# Table of maximum atomic spin moment and density of states near the Fermi level for crystals that contain iron

The table holds the maximum atomic spin moment and density of states near the Fermi level of 6 crystals that contain iron. All values are my own calculations with RPBE, run in VASP. I used structures relaxed with PBE as input for these calculations.

| crystal | structure | max. spin moment of an atom (μB) | DOS within 0.2 eV of the Fermi level (states/eV per atom) |
|---|---|---|---|
| Cr3Ga2Fe3C2 | P-4m2 | 1.650 | 0.77 |
| YFe2 | cubic Laves | 2.031 | 1.07 |
| Fe3N | P6_322 | 2.127 | 0.76 |
| LaFeO3 | R-3c | 2.918 | 0.55 |
| FeGe3Te2SeS | Pm | 3.278 | 0.30 |
| CrCd2FePt2 | R3m | 3.668 | 0.72 |

Of all entries, YFe2 comes out with the highest density of states near the Fermi level (1.07 states/eV per atom), while FeGe3Te2SeS has the lowest (0.30 states/eV per atom). On the whole, the density of states near the Fermi level is lower where the maximum atomic spin moment is larger. YFe2 does not fit this: its maximum atomic spin moment is larger than that of Cr3Ga2Fe3C2 (2.031 μB against 1.650 μB), yet its density of states near the Fermi level is higher (1.07 states/eV per atom against 0.77 states/eV per atom).